Calculations with PBE+U in VASP 6.6.1 have given us the maximum atomic spin moments of 7 crystals that contain zinc, which are set out in the table below. The mean atomic mass depends only on the formula, so it is not an outcome of the calculations.

```
crystal   structure  max. spin moment of an atom (μB)  mean atomic mass (u)
KZnCrF6        Imma                              2.91                 30.05
V2ZnNiO7         C2                              1.79                 30.72
Mn5ZnO8       F-43m                              4.53                 33.43
ZnNi7O8        Amm2                              1.79                 37.76
MnZn6O8       Fm-3m                              3.21                 38.35
GdZn3Co8        R3m                              7.04                 68.74
EuZn2Ge2     P4/nmm                              6.73                 85.60
```

The mean maximum atomic spin moment of the 4 crystals that contain oxygen is 2.83 μB. The crystals that remain have a mean maximum atomic spin moment of 5.56 μB. Looking across the table, the mean atomic mass and the maximum atomic spin moment mostly move together, so that a higher mean atomic mass usually comes with a larger maximum atomic spin moment. Against this trend, ZnNi7O8 combines a higher mean atomic mass than KZnCrF6 (37.76 u versus 30.05 u) with a maximum atomic spin moment that is smaller (1.79 μB versus 2.91 μB).